### Data memo: density and volume per atom of crystals that contain antimony

Scope: 18 crystals that contain antimony. Quantities: density and volume per atom. Method: PBE, run in VASP. Mean atomic mass is derived from the formula, not from the calculations.

| crystal | density (g/cm³) | mean atomic mass (u) | volume per atom (Å³) |
|---|---|---|---|
| TaSb (WC type) | 16.05 | 151 | 15.66 |
| BiSb3 (Cu3Au type) | 8.35 | 144 | 28.56 |
| PbSb3 (Im-3m) | 7.61 | 143 | 31.25 |
| BiSb4O (F-43m) | 7.17 | 119 | 27.48 |
| InSb (I4/mmm) | 6.58 | 118 | 29.86 |
| AuSiSb3 (cubic perovskite) | 7.09 | 118 | 27.64 |
| RuSb3 (P4/mmm) | 8.54 | 117 | 22.68 |
| In3Sb2As (Cmm2) | 6.51 | 110 | 28.16 |
| GaSb3 (Cmmm) | 6.69 | 109 | 27.00 |
| GaSb2 (Amm2) | 6.62 | 104 | 26.18 |
| Ga3Sb5 (P4/mmm) | 6.41 | 102 | 26.50 |
| SbBr (rock salt) | 5.35 | 101 | 31.32 |
| SbBr (NiAs type) | 6.27 | 101 | 26.70 |
| Ga4Sb3P (I-42m) | 5.11 | 84 | 27.43 |
| Ga3Sb (I4/mmm) | 5.99 | 83 | 22.93 |
| Si3Sb2Te (Cmmm) | 5.03 | 76 | 25.06 |
| Na3Sb2 (R-3c) | 3.38 | 62 | 30.74 |
| SbS3 (I4/mmm) | 4.39 | 54 | 20.61 |

The extremes of volume per atom are 31.32 Å³ for SbBr (rock salt) and 15.66 Å³ for TaSb. For these crystals, the mean atomic mass is not a useful indicator of the volume per atom. The mean atomic mass of InSb, 118 u, is close to that of RuSb3, 117 u. Their volumes per atom differ clearly: 29.86 Å³ against 22.68 Å³.